**Table of longitudinal speed of sound, shear modulus, volume per atom and density for crystals that contain germanium**

Here I have collected longitudinal speed of sound, shear modulus, volume per atom and density for 8 crystals that contain germanium. All values were calculated with MACE-MPA-0, using MACE 0.3.16.

| crystal | longitudinal speed of sound (km/s) | shear modulus (GPa) | volume per atom (Å³) | density (g/cm³) |
|---|---|---|---|---|
| NiPtGe (Amm2) | 4.0 | 29.4 | 14.11 | 12.8 |
| Ni4Pt4Si5Ge3 (Pm) | 4.9 | 62.4 | 14.35 | 9.9 |
| Pd4SiGe (C2/m) | 4.5 | 38.0 | 15.16 | 9.6 |
| Mo3SiGe5 (C2) | 6.3 | 111.1 | 15.09 | 8.3 |
| SiGeSn2O8 (Pmmn) | 7.3 | 99.5 | 10.70 | 6.0 |
| TiNi3Si3Ge (Pm) | 5.9 | 48.7 | 13.35 | 5.9 |
| CoNi2Si4Ge2 (Imm2) | 6.1 | 48.3 | 14.05 | 5.7 |
| Ge7C (P-43m) | 4.6 | 29.0 | 19.91 | 5.4 |

The highest shear modulus in the table belongs to Mo3SiGe5 (111.1 GPa), the lowest to Ge7C (29.0 GPa). In most pairs of crystals, the one with the higher shear modulus also has the higher longitudinal speed of sound. For Ni4Pt4Si5Ge3 and CoNi2Si4Ge2 the order is different: Ni4Pt4Si5Ge3 has the higher shear modulus (62.4 GPa versus 48.3 GPa), while its longitudinal speed of sound (4.9 km/s) is lower than that of CoNi2Si4Ge2 (6.1 km/s).